Crystals that contain sulfur: density and volume per atom

In this section we compare 16 crystals that contain sulfur. With MACE-MPA-0 in MACE 0.3.16, we calculate their density and volume per atom, which the table lists. The column for mean atomic mass needs no calculation, since the formula alone determines it.

| crystal | structure | mean atomic mass (u) | density (g/cm³) | volume per atom (Å³) |
|---|---|---|---|---|
| Mg3ZnS4 | P4/mmm | 33.3 | 3.17 | 17.46 |
| CaS | rock salt | 36.1 | 2.56 | 23.44 |
| Mg2SeS | Cm | 39.9 | 2.63 | 25.24 |
| KLiNb2S6 | R32 | 42.4 | 3.27 | 21.56 |
| AgBS2 | I-42d | 45.7 | 4.69 | 16.19 |
| CuAsS | Pnma | 56.8 | 4.70 | 20.08 |
| ZrTiSe2S2 | Cmmm | 60.2 | 4.37 | 22.88 |
| NaGdSeS | R3m | 72.8 | 4.82 | 25.07 |
| Ag2S | Cmce | 82.6 | 7.07 | 19.40 |
| Pd4S | P-42_1c | 91.5 | 10.13 | 15.01 |
| Ge2SnTe2S | Cm | 91.9 | 5.46 | 27.96 |
| Sn2TeS | Pm | 99.3 | 5.32 | 30.96 |
| GeBi2Te2S2 | Imm2 | 115.7 | 6.29 | 30.52 |
| Ga2Tl2Te3S | Cmcm | 120.4 | 6.39 | 31.30 |
| Hg2Pb2SeS3 | R3m | 123.8 | 6.30 | 32.65 |
| Pb4Te3S | C2/m | 155.5 | 7.76 | 33.26 |

Of all the crystals here, Pd4S shows the highest density, at 10.13 g/cm³, while CaS shows the lowest density, at 2.56 g/cm³. As a rule, the table shows a higher mean atomic mass for crystals whose density is higher. Compared with Hg2Pb2SeS3, Pd4S goes against the trend. It has a higher density, 10.13 g/cm³ instead of 6.30 g/cm³, and still its mean atomic mass of 91.5 u is lower than the 123.8 u of Hg2Pb2SeS3. Although its atoms are heavier, Hg2Pb2SeS3 is less dense than Pd4S because each atom occupies more space (32.65 Å³ compared with 15.01 Å³). Density equals mean atomic mass over volume per atom, so this difference decides the result.

The calculations leave open whether each crystal can be made. Some of them are known only on paper.